Transverse speed of sound and shear modulus computed for crystals that contain oxygen

Calculations with SevenNet-l3i5 in SevenNet 0.13.0 gave the transverse speed of sound and shear modulus of the 13 crystals that contain oxygen listed here.

| crystal | structure | transverse speed of sound (km/s) | shear modulus (GPa) |
|---|---|---|---|
| Ca2MgCd2HgO6 | Cm | 2.073 | 23.58 |
| In2CdGeO6 | P-6m2 | 2.213 | 30.62 |
| LuYO3 | P3m1 | 2.133 | 35.35 |
| BaSr2O3 | P-3m1 | 2.977 | 46.41 |
| Ba3SrMn4O12 | P-3m1 | 3.192 | 58.35 |
| ScTaO4 | Pnc2 | 3.168 | 67.28 |
| Ce2TiO6 | P-3m1 | 3.286 | 69.17 |
| Ba2NbRuO6 | P4/mmm | 3.317 | 74.30 |
| La2ScAlO6 | R-3 | 3.528 | 74.67 |
| NaTi2BiO6 | P4/mmm | 3.580 | 76.02 |
| Mg3ZnO4 | Cmmm | 4.408 | 83.33 |
| Sr2TaFeO6 | P4/mmm | 3.681 | 87.38 |
| WTeO6 | P4mm | 4.331 | 111.56 |

The table showed a tendency for crystals of higher transverse speed of sound to have a higher shear modulus. Not every crystal followed this tendency. In2CdGeO6, with a transverse speed of sound of 2.213 km/s, had a higher transverse speed of sound than LuYO3 (2.133 km/s), yet its shear modulus of 30.62 GPa was lower than the 35.35 GPa of LuYO3. The highest transverse speed of sound was calculated for Mg3ZnO4, at 4.408 km/s, and the lowest transverse speed of sound for Ca2MgCd2HgO6, at 2.073 km/s.